For 16 crystals of space group Cm, we calculated effective hole mass, effective electron mass and band gap with GLLB-SC as implemented in GPAW 26.7.0, and the results are collected below. For the structures, we relied on a prior relaxation with PBE. Unlike the other columns, the mean atomic mass needs no calculation, since the formula fixes it.

| crystal | hole mass (mₑ) | electron mass (mₑ) | band gap (eV) | mean atomic mass (u) |
|---|---|---|---|---|
| Ga2B3As2N3 | 0.3 | 0.410 | 0.99 | 36.37 |
| AlGaO3 | 5.1 | 0.367 | 5.56 | 28.94 |
| Ga4B3P7 | 0.3 | 0.341 | 1.18 | 37.72 |
| YAl2N3 | 3.6 | 0.303 | 4.01 | 30.82 |
| Si13Ge3 | 0.2 | 0.277 | 1.01 | 36.44 |
| Si7GeSn2 | 0.2 | 0.272 | 0.62 | 50.66 |
| Si10GeSn | 0.2 | 0.271 | 0.88 | 39.35 |
| Al2GaInP4 | 0.4 | 0.268 | 2.19 | 45.30 |
| MgSn4Se2S3 | 0.2 | 0.253 | 0.56 | 75.33 |
| Al2InN3 | 0.8 | 0.241 | 2.88 | 35.13 |
| AlGa7N8 | 0.5 | 0.200 | 3.29 | 39.19 |
| Zn3CdO4 | 0.6 | 0.197 | 1.66 | 46.57 |
| ZnCd3Se4 | 0.3 | 0.098 | 1.43 | 89.81 |
| Zn5Te3Se2 | 0.2 | 0.097 | 1.53 | 86.76 |
| Zn2Cd4Te3Se3 | 0.2 | 0.088 | 1.09 | 100.01 |
| Ga3As2P | 0.2 | 0.062 | 1.17 | 65.00 |

There is a clear tendency in the table for a larger effective electron mass to come with a lower mean atomic mass. The tendency does not hold for Si7GeSn2 and Al2InN3. The effective electron mass is 0.272 mₑ for Si7GeSn2 and 0.241 mₑ for Al2InN3, while the mean atomic mass is 50.66 u and 35.13 u respectively, so the mean atomic mass of Si7GeSn2 is higher. Among the crystals that contain zinc, 4 in number, the mean effective electron mass is 0.120 mₑ. For the other crystals it is 0.272 mₑ.